In this round I calculated net spin moment per atom and density of states near the Fermi level for 15 crystals that contain titanium using FLEUR with PBEsol, and I list the values here. The starting point was a set of structures relaxed earlier with r2SCAN. I list the mean atomic mass for reference. It comes from the chemical formula, not from the calculations.

| crystal | net moment per atom (μB) | mean atomic mass (u) | DOS within 0.2 eV of the Fermi level (states/eV per atom) |
|---|---|---|---|
| TiTaCoRu (P4mm) | 0.366 | 97.20 | 0.807 |
| TiCuMo (half-Heusler) | 0.785 | 69.12 | 1.391 |
| TiTaCN (P-6m2) | 0.053 | 63.71 | 0.681 |
| TiAl3Co3W (R-3m) | 0.149 | 61.18 | 0.714 |
| TiCoGe (P-62m) | 0.045 | 59.81 | 0.902 |
| TiCu3 (Cu3Au type) | 0.228 | 59.63 | 1.475 |
| TiTa2Cr2C5 (I4/mmm) | 0.373 | 57.38 | 0.499 |
| Ti3Cu4 (I4/mmm) | 0.048 | 56.83 | 0.535 |
| TiAlCu2 (P4/mmm) | 0.170 | 50.49 | 0.635 |
| TiAl3Co3Mo (R-3m) | 0.169 | 50.20 | 0.802 |
| LaTiAl2O6 (P-3m1) | 0.099 | 33.67 | 0.385 |
| Ti4CrN5 (I4/m) | 0.187 | 31.35 | 0.529 |
| TiAl5 (R32) | 0.000 | 30.46 | 0.725 |
| TiFeO3 (R3c) | 0.800 | 30.34 | 0.524 |
| TiSnH6 (Fm-3m) | 0.242 | 21.58 | 0.817 |

Among these results, TiAl5 has the smallest net spin moment per atom (0.000 μB) and TiFeO3 the largest net spin moment per atom (0.800 μB). The values of net spin moment per atom do not follow the mean atomic mass in any obvious way. TiTa2Cr2C5 and Ti3Cu4 have nearly the same mean atomic mass (57.38 u and 56.83 u), yet their net spin moment per atom differs clearly, at 0.373 μB against 0.048 μB.